**Calculated distance to the site's neighbours and change in volume per atom of point defects in crystals that contain selenium**

Calculations with rVV10, carried out in the unnamed code, give the distance to the site's neighbours and change in volume per atom of the 7 point defects in crystals that contain selenium listed below.

| crystal | crystal structure | defect | mean distance to neighbours (Å) | change in volume (%) |
|---|---|---|---|---|
| TaSe2 | R3m | 25% P | 2.478 | -3.20 |
| InSe | P-6m2 | 25% Y | 2.893 | 3.20 |
| SnSe2 | CdI2 type | Pb-doped, cell of 27 atoms | 2.917 | -0.13 |
| Pd2Se3S | P2_1 | 8.33% Bi | 2.734 | -4.77 |
| HfSe2 | CdI2 type | 11.1% In | 2.803 | 0.29 |
| GaInSeS | P-6m2 | 25% Pb | 2.933 | 2.96 |
| NbSe2 | P6_3/mmc | S-doped, cell of 24 atoms | 2.481 | -0.75 |

On the whole, a larger change in volume per atom goes with a larger distance to the site's neighbours in this table. An exception to the tendency is found in TaSe2 with 25% P and Pd2Se3S with 8.33% Bi, where the change in volume per atom is larger for TaSe2 with 25% P (-3.20 % versus -4.77 %) while the distance to the site's neighbours of TaSe2 with 25% P is smaller (2.478 Å versus 2.734 Å).